## Outward shift of the neighbours and maximum atomic spin moment of silicon vacancies: calculated values

This table contains 16 silicon vacancies. Their outward shift of the neighbours and maximum atomic spin moment were computed in the unnamed code with r2SCAN.

```
crystal,crystal structure,defect,mean outward shift of neighbours (Å),max. spin moment of an atom (μB)
LiCrSi2O6,C2/c,"Si vacancy, cell of 39 atoms",0.2,2.3
ZrHfSi2O8,C2/m,"Si vacancy, cell of 35 atoms",0.4,1.6
YScSi2O7,C2,"Si vacancy, cell of 32 atoms",0.2,1.0
ScInSi2O7,C2,"Si vacancy, cell of 32 atoms",0.4,1.0
LuScSi2O7,C2,"Si vacancy, cell of 32 atoms",0.2,0.9
HfSiO4,I4_1/amd,"Si vacancy, cell of 35 atoms",0.1,0.8
SiO2,Ima2,"Si vacancy, cell of 47 atoms",0.1,0.7
Lu2Si2O7,P4_12_12,"Si vacancy, cell of 43 atoms",-0.2,0.7
Si2GeN4,P1,"Si vacancy (site 8 of 8), cell of 27 atoms",0.1,0.6
SiGe3O8,C2/m,"Si vacancy, cell of 47 atoms",0.1,0.6
SnSiO4,P-42_1m,"Si vacancy, cell of 23 atoms",0.1,0.6
Si2GeSnO8,Cmmm,"Si vacancy, cell of 23 atoms",0.2,0.6
MgSiO3,R3c,"Si vacancy, cell of 39 atoms",0.2,0.5
MgZnSiO4,Imma,"Si vacancy, cell of 27 atoms",0.3,0.4
SiC,R3m,"Si vacancy (site 2 of 5), cell of 69 atoms",0.2,0.4
Si2SnC3,Cm,"Si vacancy (site 1 of 4), cell of 23 atoms",0.4,0.0
```

For the Si vacancy in LiCrSi2O6 a maximum atomic spin moment of 2.3 μB was obtained, the largest in the set, and for the Si vacancy in Si2SnC3 one of 0.0 μB, the smallest. Across these crystals, the maximum atomic spin moment gives no clear indication of the outward shift of the neighbours. The mean maximum atomic spin moment is 0.9 μB for the 13 crystals that contain oxygen and 0.3 μB for all others.